**Crystals of space group C2/m that contain selenium: longitudinal speed of sound, shear modulus and Debye temperature**

For this exercise, 15 crystals of space group C2/m that contain selenium were calculated with PBEsol in VASP 6.6.1, and the table gives their longitudinal speed of sound, shear modulus and Debye temperature. The mean atomic mass in the table is simply derived from the formula of each crystal.

```json
[
  {"crystal": "Mg5ZnSe6", "mean atomic mass (u)": 55.1, "longitudinal speed of sound (km/s)": 5.2, "shear modulus (GPa)": 43, "elastic Debye temperature (K)": 371},
  {"crystal": "Mg6TeSe5", "mean atomic mass (u)": 55.7, "longitudinal speed of sound (km/s)": 5.2, "shear modulus (GPa)": 41, "elastic Debye temperature (K)": 367},
  {"crystal": "Mg3ZnSe4", "mean atomic mass (u)": 56.8, "longitudinal speed of sound (km/s)": 5.1, "shear modulus (GPa)": 42, "elastic Debye temperature (K)": 364},
  {"crystal": "Mg6Te4SeS", "mean atomic mass (u)": 63.9, "longitudinal speed of sound (km/s)": 4.8, "shear modulus (GPa)": 36, "elastic Debye temperature (K)": 326},
  {"crystal": "Sr2PtSeO6", "mean atomic mass (u)": 54.5, "longitudinal speed of sound (km/s)": 4.2, "shear modulus (GPa)": 31, "elastic Debye temperature (K)": 303},
  {"crystal": "Mg6Te5Se", "mean atomic mass (u)": 71.9, "longitudinal speed of sound (km/s)": 4.5, "shear modulus (GPa)": 34, "elastic Debye temperature (K)": 302},
  {"crystal": "NaLiY2Se4", "mean atomic mass (u)": 65.5, "longitudinal speed of sound (km/s)": 4.1, "shear modulus (GPa)": 27, "elastic Debye temperature (K)": 280},
  {"crystal": "LiAsSe2", "mean atomic mass (u)": 60.0, "longitudinal speed of sound (km/s)": 3.4, "shear modulus (GPa)": 19, "elastic Debye temperature (K)": 238},
  {"crystal": "Pb2SeS", "mean atomic mass (u)": 131.4, "longitudinal speed of sound (km/s)": 3.5, "shear modulus (GPa)": 31, "elastic Debye temperature (K)": 217},
  {"crystal": "Pb4TeSeS2", "mean atomic mass (u)": 137.4, "longitudinal speed of sound (km/s)": 3.4, "shear modulus (GPa)": 30, "elastic Debye temperature (K)": 208},
  {"crystal": "Pb4Te2SeS", "mean atomic mass (u)": 149.4, "longitudinal speed of sound (km/s)": 3.3, "shear modulus (GPa)": 29, "elastic Debye temperature (K)": 198},
  {"crystal": "GeSn2Se4", "mean atomic mass (u)": 89.4, "longitudinal speed of sound (km/s)": 3.4, "shear modulus (GPa)": 16, "elastic Debye temperature (K)": 190},
  {"crystal": "Tl2BiSbSe4", "mean atomic mass (u)": 131.9, "longitudinal speed of sound (km/s)": 3.1, "shear modulus (GPa)": 23, "elastic Debye temperature (K)": 189},
  {"crystal": "TlBiTeSe", "mean atomic mass (u)": 155.0, "longitudinal speed of sound (km/s)": 2.8, "shear modulus (GPa)": 21, "elastic Debye temperature (K)": 169},
  {"crystal": "GeSn2Te2Se2", "mean atomic mass (u)": 103.3, "longitudinal speed of sound (km/s)": 3.3, "shear modulus (GPa)": 13, "elastic Debye temperature (K)": 161}
]
```

Looking down the shear modulus column, the largest value belongs to Mg5ZnSe6 (43 GPa) and the smallest to GeSn2Te2Se2 (13 GPa). Crystals with a higher Debye temperature mostly have a higher shear modulus as well.

A case that runs against it is LiAsSe2, whose Debye temperature of 238 K exceeds the 198 K of Pb4Te2SeS, while its shear modulus of 19 GPa is lower than the value for Pb4Te2SeS, 29 GPa. We see the same departure from the trend for NaLiY2Se4 and Pb2SeS. Although NaLiY2Se4 has a higher Debye temperature than Pb2SeS (280 K versus 217 K), its shear modulus (27 GPa) is lower than that of Pb2SeS (31 GPa). If we separate the 5 crystals that contain magnesium from the rest, the mean shear modulus is 39 GPa for the first group and 24 GPa for the second.